# Computed work function and density of states near the Fermi level for films that contain silicon

The table that follows reports the work function and density of states near the Fermi level of 11 films that contain silicon, each calculated with rev-vdW-DF2 in VASP. The crystal structures used here had been relaxed beforehand with a different method, PBEsol.

```
crystal,crystal structure,film,work function (eV),DOS within 0.2 eV of the Fermi level (states/eV per atom)
Mn2Fe5Si7(110),–,"14 Å, Mn at the surface",5.0,0.48
HfTaSi(010),Ima2,12.6 Å,3.8,0.80
SiSn3(110),I-42d,11.2 Å,4.4,0.39
CoSi2(110),fluorite,3.8 Å,5.0,0.61
FeSi(110),–,"14 Å, Fe at the surface",5.2,0.38
CoNiSi2(010),Pmc2_1,23.0 Å,4.5,0.39
ZrCo2Si2(100),I4/mmm,7.4 Å,4.7,1.02
HfSi2(100),Cmcm,9.1 Å,4.8,0.51
PdPtSiGe(100),Pmn2_1,7.1 Å,4.9,0.39
WMoSi4(110),Cmme,7.8 Å,5.0,0.45
Ni2Ir7Ru5Si14(110),–,"15 Å, Ni at the surface",5.1,0.52
```

The values of the density of states near the Fermi level span from 0.38 states/eV per atom, found for FeSi(110), to 1.02 states/eV per atom, found for ZrCo2Si2(100). The work function does not follow the density of states near the Fermi level in any evident way across this set. The 3 crystals that contain cobalt have a mean density of states near the Fermi level of 0.67 states/eV per atom, while the others average 0.49 states/eV per atom.